Table: mean nearest-neighbour distance, density of states at the Fermi level and formation energy for crystals of space group P4/mmm that contain carbon

Below are 6 crystals of space group P4/mmm that contain carbon with their mean nearest-neighbour distance, density of states at the Fermi level and formation energy, as calculated in the unnamed plane-wave code with r2SCAN.

| crystal | mean nearest-neighbour distance (Å) | DOS at the Fermi level (states/eV per atom) | formation energy (eV/atom) |
|---|---|---|---|
| ZrVC2 | 2.2052 | 0.487 | -0.592 |
| ZrWC2 | 2.2395 | 0.350 | -0.408 |
| Ti2CN | 2.1376 | 0.303 | -1.536 |
| ZrTaC2 | 2.2838 | 0.271 | -0.906 |
| Zr2CN | 2.3243 | 0.234 | -1.558 |
| ZrHfC2 | 2.3380 | 0.118 | -1.100 |

On the whole, the density of states at the Fermi level and the formation energy go up together: a higher density of states at the Fermi level tends to come with a higher formation energy. The trend breaks for ZrVC2 and ZrWC2. ZrVC2 has a density of states at the Fermi level of 0.487 states/eV per atom and ZrWC2 one of 0.350 states/eV per atom, yet the formation energy is -0.592 eV/atom for ZrVC2 and -0.408 eV/atom for ZrWC2, so lower for ZrVC2.